**Volume per atom, density, maximum zone-centre phonon frequency without LO shift and elastic constant C12 of elemental crystals**

For 6 elemental crystals, volume per atom, density, maximum zone-centre phonon frequency without LO shift and elastic constant C12 were calculated with optB86b-vdW using VASP 6.6.1. The results are given below.

| crystal | structure | volume per atom (Å³) | density (g/cm³) | max. phonon at Γ, no LO shift (cm⁻¹) | C12 (GPa) |
|---|---|---|---|---|---|
| Ru | hcp | 13.5 | 12.45 | 259.8 | 193.9 |
| Pd | hcp | 15.0 | 11.82 | 218.7 | 178.7 |
| Sn | diamond | 35.9 | 5.50 | 180.3 | 29.8 |
| Ge | diamond | 23.9 | 5.04 | 275.0 | 40.2 |
| C | diamond | 5.7 | 3.50 | 1291.7 | 130.9 |
| Si | diamond | 20.3 | 2.30 | 504.4 | 59.6 |

On the whole, elastic constant C12 decreases as volume per atom increases. Entries with a larger volume per atom mostly show a lower elastic constant C12. Compare Ru (volume per atom 13.5 Å³, elastic constant C12 193.9 GPa) with C (volume per atom 5.7 Å³, elastic constant C12 130.9 GPa). Here the crystal with the larger volume per atom has the higher elastic constant C12. The highest elastic constant C12 in the table belongs to Ru (193.9 GPa), the lowest to Sn (29.8 GPa).